**Ionisation energy, band gap, layer spacing and electron affinity of sheets that contain lead**

The table lists the ionisation energy, band gap, layer spacing and electron affinity of 6 sheets that contain lead, calculated with PBE+D3(BJ) in GPAW.

\begin{tabular}{lrrrrr}
\hline
crystal & form & ionisation energy (eV) & band gap (eV) & layer spacing (Å) & electron affinity (eV) \\
\hline
GePbAs2 & 2 layers & 4.7 & 0.2 & 6.4551 & 4.51 \\
SnPbI6 & 2 layers & 6.1 & 0.7 & 6.5982 & 5.33 \\
CdPbI4 & 2 layers & 6.1 & 2.2 & 6.9095 & 3.93 \\
PbI2 & parallel, I over I & 6.2 & 2.4 & 7.8809 & 3.77 \\
ZnPbSe2 & 2 layers & 5.6 & 0.9 & 7.9421 & 4.70 \\
K2Pb3C3O9F2 & 2 layers & 5.1 & 3.1 & 11.7058 & 1.99 \\
\hline
\end{tabular}

The layer spacing ranges from 6.4551 Å for GePbAs2 to 11.7058 Å for K2Pb3C3O9F2. Crystals with a larger layer spacing tend to have a larger band gap as well. One counterexample is ZnPbSe2, whose layer spacing of 7.9421 Å is larger than that of CdPbI4 (6.9095 Å), although its band gap, 0.9 eV, is smaller than the 2.2 eV of CdPbI4. For PbI2 the layer spacing is 7.8809 Å and for ZnPbSe2 it is 7.9421 Å, almost the same. Their band gap, at 2.4 eV and 0.9 eV, is clearly different.